The mean nearest-neighbour distance and surface energy of films that contain tellurium

For 11 films that contain tellurium, the following table gives the mean nearest-neighbour distance and surface energy as calculated with PET-OMAD-S in UPET.

\begin{tabular}{lrrrr}
\hline
crystal & crystal structure & film & mean nearest-neighbour distance (Å) & surface energy (J/m²) \\
\hline
ReTe2(110) & Pa-3 & 9.2 Å & 2.61 & 0.86 \\
PdTeSe(11-20) & P3m1 & 3.9 Å & 2.52 & 0.57 \\
Au2Ge2Te5(11-20) & P-3m1 & 6.3 Å & 2.70 & 0.45 \\
InTe(101) & I4/mcm & 8.1 Å & 2.88 & 0.42 \\
AlCuTe2(110) & I-42d & 8.6 Å & 2.54 & 0.37 \\
CuBiTeO(100) & P4/nmm & 4.0 Å & 2.26 & 0.37 \\
CaTe(001) & rock salt & 18.9 Å & 3.12 & 0.32 \\
Pb5Te2Se2S(010) & R3m & 8.8 Å & 2.86 & 0.32 \\
Zn2TeSe(11-20) & P3m1 & 8.4 Å & 2.44 & 0.26 \\
ZnCdTe2(11-20) & R3m & 4.5 Å & 2.62 & 0.23 \\
CdTe(10-10) & wurtzite & 16.2 Å & 2.78 & 0.23 \\
\hline
\end{tabular}

Comparing the mean nearest-neighbour distance with the surface energy, we see no consistent pattern in this table. Although ReTe2(110) and ZnCdTe2(11-20) share almost the same mean nearest-neighbour distance (2.61 Å and 2.62 Å), their surface energy is clearly different, 0.86 J/m² and 0.23 J/m².